**Films that contain gallium: band gap and surface energy**

This table holds calculated band gap and surface energy for 9 films that contain gallium. The method is PBEsol, the program Quantum ESPRESSO 7.5.

```
crystal           crystal structure    film  band gap (eV)  surface energy (J/m²)
GaAuTeSe(11-20)                 R3m   4.3 Å           1.61                  0.103
Ga2InSbP2(11-20)               P3m1   6.1 Å           0.21                  0.507
GaAuO3(010)                      Cc   6.3 Å           1.53                  0.631
Ga3As2P(100)                   Imm2   7.9 Å           0.97                  0.734
Ga2AsP(100)                  Pmn2_1   7.9 Å           1.01                  0.759
Zr2GaBi(010)                   Amm2   3.9 Å           0.00                  1.547
ScGa4Mo2(101)                I4/mmm  12.3 Å           0.00                  1.579
V2Ga5(100)                   P4/mbm  13.3 Å           0.00                  1.805
Sc3Ga2N5(001)                  C2/m   4.9 Å           0.00                  1.980
```

- A larger band gap tends to go with a lower surface energy.
- Exceptions exist. For Ga2AsP(100), the band gap is 1.01 eV and the surface energy 0.759 J/m², for Ga2InSbP2(11-20) they are 0.21 eV and 0.507 J/m², so the band gap of Ga2AsP(100) is larger while its surface energy is higher.
- For the 3 crystals that contain phosphorus, the mean surface energy is 0.667 J/m². For the rest it is 1.274 J/m².
- Of all entries, Sc3Ga2N5(001) has the highest surface energy (1.980 J/m²) and GaAuTeSe(11-20) the lowest (0.103 J/m²).